### Values of density of states near the Fermi level, surface energy and mean nearest-neighbour distance obtained for films that contain aluminium

This section records the density of states near the Fermi level, surface energy and mean nearest-neighbour distance calculated for 8 films that contain aluminium. All values came from PBE calculations carried out in SIESTA.

| crystal | crystal structure | film | DOS within 0.2 eV of the Fermi level (states/eV per atom) | surface energy (J/m²) | mean nearest-neighbour distance (Å) |
|---|---|---|---|---|---|
| AlCoNi(11-20) | P3m1 | 6.5 Å | 1.11 | 2.0 | 2.4036 |
| AlCo(110) | CsCl type | 8.0 Å | 0.75 | 2.3 | 2.4455 |
| Al4Ni3(001) | C2/m | 9.0 Å | 0.56 | 1.5 | 2.4114 |
| TaAl(010) | Cmmm | 19.0 Å | 0.54 | 2.1 | 2.8072 |
| AlNi(110) | CsCl type | 8.2 Å | 0.51 | 1.8 | 2.4587 |
| ZnAl2(10-10) | CdI2 type | 7.3 Å | 0.45 | 1.0 | 2.6894 |
| Al3Sn(100) | I4/mmm | 4.3 Å | 0.42 | 0.6 | 2.9078 |
| AlCu(110) | P4/mmm | 6.2 Å | 0.41 | 1.3 | 2.6069 |

The table showed a tendency for the density of states near the Fermi level to be higher in crystals where the surface energy was higher. Compared with AlCoNi(11-20), AlCo(110) had a higher surface energy, 2.3 J/m² against 2.0 J/m², and yet a lower density of states near the Fermi level, 0.75 states/eV per atom against 1.11 states/eV per atom, contrary to the tendency. No crystal in the table exceeded AlCoNi(11-20) in density of states near the Fermi level (1.11 states/eV per atom), and none fell below AlCu(110) (0.41 states/eV per atom). For the 3 crystals in the table that contain nickel, the density of states near the Fermi level averaged 0.73 states/eV per atom. The remaining crystals averaged 0.51 states/eV per atom.